Volume per atom, band gap and density of crystals of space group C2/c that contain oxygen

Using PBE in CP2K 2026.2, we calculated the volume per atom, band gap and density of 12 crystals of space group C2/c that contain oxygen, and the results are listed below. Mean atomic mass needs no calculation of the crystal. It is fixed by the formula.

| crystal | volume per atom (Å³) | band gap (eV) | density (g/cm³) | mean atomic mass (u) |
|---|---|---|---|---|
| K2GeO3 | 20.0 | 2.543 | 2.8 | 33 |
| GeO2 | 16.6 | 3.286 | 3.5 | 35 |
| LiTaGeO5 | 12.8 | 3.797 | 5.5 | 43 |
| AlCuSi2O6 | 14.1 | 2.548 | 2.9 | 24 |
| BiVO4 | 12.8 | 1.052 | 7.0 | 54 |
| InCuSi2O6 | 14.9 | 1.182 | 3.7 | 33 |
| YTaO4 | 12.4 | 4.147 | 7.4 | 56 |
| ScTaO4 | 11.2 | 3.730 | 7.2 | 48 |
| GaCuSi2O6 | 14.1 | 1.881 | 3.4 | 29 |
| ScCuW2O8 | 11.7 | 0.871 | 7.2 | 50 |
| TiO2 | 16.8 | 3.428 | 2.6 | 27 |
| Cs4SnO4 | 27.8 | 2.225 | 4.7 | 79 |

In most cases, the crystals with a larger volume per atom show a lower density. Exceptions exist. Take Cs4SnO4: its volume per atom, 27.8 Å³, is larger than that of AlCuSi2O6, 14.1 Å³. Yet its density, 4.7 g/cm³, is higher than that of AlCuSi2O6, 2.9 g/cm³. Comparing Cs4SnO4 and AlCuSi2O6, Cs4SnO4 needs more volume per atom but still ends up denser. The heavier atoms of Cs4SnO4 (79 u on average, versus 24 u) are what does it, since density is mean atomic mass divided by volume per atom.